# Table of band gap, lattice parameter c and lattice parameter b for crystals of space group Pm that contain nitrogen

The band gap, lattice parameter c and lattice parameter b of 9 crystals of space group Pm that contain nitrogen were calculated with r2SCAN+SOC, using the unnamed code, and are given in the table.

```
crystal   band gap (eV)   c (Å)   b (Å)
Ge2SnN4            1.53  8.2603  3.1928
SiGeSnN4           2.23  8.1773  3.1227
Si5SnN8            3.54  7.8539  2.9850
GaIn3N4            0.34  6.0024  3.4460
AlIn3N4            0.73  5.9677  3.4163
Ta2NbCN2           0.00  5.2785  2.9255
Ta2RuCN2           0.00  5.2589  2.9217
Ta2WCN2            0.00  5.2255  2.8860
Ta2VCN2            0.00  5.1676  2.8432
```

- For the 3 crystals that contain tin, mean band gap is 2.43 eV. For all others it is 0.18 eV.
- Lattice parameter c tends to be larger where band gap is larger.
- Compare Si5SnN8 and Ge2SnN4. Si5SnN8 has a larger band gap (3.54 eV vs 1.53 eV), but its lattice parameter c is smaller: 7.8539 Å vs 8.2603 Å.

Some of these crystals exist only on paper, and calculations of this kind do not show which ones can be made.